### Computed lattice parameter a and lattice parameter b of selected crystals of space group Fmm2 that contain arsenic

Calculations were carried out with Quantum ESPRESSO 7.5 at the PBE level for 6 crystals of space group Fmm2 that contain arsenic. The lattice parameter a and lattice parameter b obtained are listed below.

\begin{tabular}{lrr}
\hline
crystal & a (Å) & b (Å) \\
\hline
Li2Ag2Sn2Sb3As & 9.2491 & 9.4133 \\
Li2Ag2Sn2SbAs3 & 8.9596 & 9.0933 \\
Al3SbAs2P2 & 7.9541 & 8.7056 \\
Al3InAs2P2 & 8.0823 & 8.1078 \\
Al3GaAs2P2 & 7.9459 & 7.9480 \\
Be6BiAsP2 & 7.3201 & 7.5474 \\
\hline
\end{tabular}

A tendency is observed for the lattice parameter b to be larger where the lattice parameter a is larger. Al3InAs2P2 goes against this: its lattice parameter a is larger than that of Al3SbAs2P2 (8.0823 Å against 7.9541 Å), yet its lattice parameter b is smaller (8.1078 Å against 8.7056 Å). Among the crystals listed, the lattice parameter a is largest for Li2Ag2Sn2Sb3As, at 9.2491 Å, and smallest for Be6BiAsP2, at 7.3201 Å. Whether all of these crystals can be made is not shown by calculations of this kind, and some of them exist only on paper.